Listed below are 10 point defects in crystals that contain oxygen together with their maximum gap near the Fermi level, change in volume per atom and distance to the site's neighbours, each obtained from a PBEsol calculation in GPAW.

| crystal | crystal structure | defect | max. gap near the Fermi level (eV) | change in volume (%) | mean distance to neighbours (Å) |
|---|---|---|---|---|---|
| Nb2O5 | C2/c | 12.5% V | 2.2 | −1.607 | 1.9256 |
| K2CdSe2O6 | R-3m | Al-doped, cell of 44 atoms | 3.5 | 0.202 | 1.7030 |
| ZrO2 | rutile | 6.25% F, +1% biaxial strain in the (001) plane | 3.7 | 0.339 | 2.2658 |
| SiGeO4 | Cmmm | 12.5% N, +1% biaxial strain in the (001) plane | 1.3 | 1.037 | 1.8767 |
| WO3 | P4/nmm | 25% Ta | 1.1 | 1.852 | 1.9367 |
| SiO2 | I4_1/amd | Ag-doped, cell of 30 atoms | 3.9 | 4.928 | 1.9829 |
| Sr3P2O8 | R-3m | 12.5% F | 1.9 | 2.825 | 2.1998 |
| MgIn4CdO8 | F-43m | 6.25% H | 2.0 | 0.973 | 2.2471 |
| Si2GeSnO8 | Immm | 16.7% Al | 2.5 | 1.238 | 1.9123 |
| GeO2 | P3_121 | Te-doped, cell of 27 atoms | 2.8 | 5.433 | 1.9649 |

Of the crystals listed, ZrO2 with 6.25% F has the largest distance to the site's neighbours, at 2.2658 Å, and Al-doped K2CdSe2O6 the smallest distance to the site's neighbours, at 1.7030 Å. The distance to the site's neighbours and the change in volume per atom do not appear to be related in any consistent way here. Nb2O5 with 12.5% V and Si2GeSnO8 with 16.7% Al have almost the same distance to the site's neighbours (1.9256 Å and 1.9123 Å) but a clearly different change in volume per atom (−1.607 % and 1.238 %).